This table lists 9 point defects in crystals that contain germanium with their distance to the site's neighbours, density of states near the Fermi level and change in volume per atom. All values were calculated with PBEsol in VASP 6.6.1.

| crystal | crystal structure | defect | mean distance to neighbours (Å) | DOS within 0.4 eV of the Fermi level (states/eV per atom) | change in volume (%) |
|---|---|---|---|---|---|
| CuAg5Ge2 | Pmm2 | 12.5% Zn | 2.792 | 0.3 | -0.7 |
| TaGe2 | P6_222 | 16.7% Zn | 2.769 | 0.3 | -0.4 |
| Mo3Ge | Pm-3n | 12.5% Al | 2.748 | 0.5 | 0.1 |
| Ti4Si3Ge | Fmmm | Al-doped, cell of 32 atoms | 2.728 | 0.6 | -0.2 |
| Ni8Si3Ge | Pm | Zn-doped, cell of 24 atoms | 2.577 | 0.4 | 1.7 |
| SiGe2Sn | P6_3mc | 12.5% Nb, +0.8% biaxial strain in the (0001) plane | 2.516 | 0.2 | 0.1 |
| SiGe | Iba2 | 25% As | 2.485 | 0.3 | 3.2 |
| Co2Ge | Pnma | 12.5% As | 2.427 | 1.0 | 0.1 |
| Si2GeC | R3m | 25% Sb | 2.230 | 0.3 | 18.0 |

At the top end of the change in volume per atom range stands Si2GeC with 25% Sb with 18.0 %. The bottom end is CuAg5Ge2 with 12.5% Zn with -0.7 %. Sorting by change in volume per atom brings out a trend: the distance to the site's neighbours is mostly smaller where the change in volume per atom is larger, even if not in every case. Not every pair follows this. Zn-doped Ni8Si3Ge has a larger change in volume per atom than Co2Ge with 12.5% As, 1.7 % against 0.1 %, yet its distance to the site's neighbours is larger: 2.577 Å against 2.427 Å.